Comparison of minimum optical phonon frequency and Grüneisen parameter across crystals of three elements

Each row gives the calculated minimum optical phonon frequency and Grüneisen parameter for one of 10 crystals of three elements. The calculations used PET-OMAD-S, run in UPET.

| crystal | min. optical phonon at Γ (cm⁻¹) | Grüneisen parameter at 300 K |
|---|---|---|
| Zr3HfN4 (Pm-3m) | 159 | 1.8 |
| CoPdO2 (R-3m) | 153 | 1.3 |
| Li2GaAu (F-43m) | 134 | 1.7 |
| Sc2InN3 (P-3m1) | 125 | 1.8 |
| Sc3TlC (Pm-3m) | 118 | 1.2 |
| Nb2AsC (P6_3/mmc) | 108 | 1.3 |
| TiTaAl2 (Pmmm) | 86 | 1.3 |
| Ga2AsP (I-42d) | 77 | 0.5 |
| InCuTe2 (I-42d) | 46 | 0.8 |
| InAuO2 (P6_3/mmc) | 41 | 0.9 |

The minimum optical phonon frequency ranges from 41 cm⁻¹ for InAuO2 to 159 cm⁻¹ for Zr3HfN4. Crystals with a larger Grüneisen parameter tend to have a higher minimum optical phonon frequency as well. The trend does not hold for Sc2InN3 against CoPdO2. Although Sc2InN3 has a larger Grüneisen parameter, 1.8 compared with 1.3, its minimum optical phonon frequency of 125 cm⁻¹ is lower than the 153 cm⁻¹ of CoPdO2.